Listed below are 7 crystals that contain silicon with their effective hole mass, effective electron mass and minimum direct gap, as computed with PBEsol in SIESTA 5.4.2. The structures used here had been relaxed previously with a separate method, r2SCAN. Unlike the other columns, the mean atomic mass is obtained directly from the formula and not from the calculations.

| crystal | structure | hole mass (mₑ) | mean atomic mass (u) | electron mass (mₑ) | minimum direct gap (eV) |
|---|---|---|---|---|---|
| SiGe2SnO8 | Pmmm | 1.437 | 35 | 0.240 | 1.40 |
| Si10GeSn | Cm | 0.195 | 39 | 0.256 | 0.77 |
| Si4GeC5 | P3m1 | 0.566 | 25 | 0.355 | 2.92 |
| SnSiO4 | P2 | 4.393 | 35 | 0.468 | 2.15 |
| Zr2SiSnO8 | Pmmm | 2.218 | 38 | 0.490 | 1.40 |
| Hf3Si6Ge3N16 | P1 | 2.177 | 41 | 0.503 | 2.89 |
| ZrHf2SiO8 | Cmm2 | 2.095 | 50 | 0.765 | 2.46 |

ZrHf2SiO8 has the largest effective electron mass in the table, 0.765 mₑ. The smallest value, 0.240 mₑ, belongs to SiGe2SnO8. A larger effective electron mass tends to accompany a higher mean atomic mass, though not in every case. SnSiO4 and Si10GeSn are one exception. SnSiO4 has the larger effective electron mass of the two, 0.468 mₑ compared with 0.256 mₑ, while its mean atomic mass, 35 u, is lower than that of Si10GeSn, 39 u. The 4 crystals that contain germanium have a mean effective electron mass of 0.339 mₑ, the others a mean of 0.574 mₑ.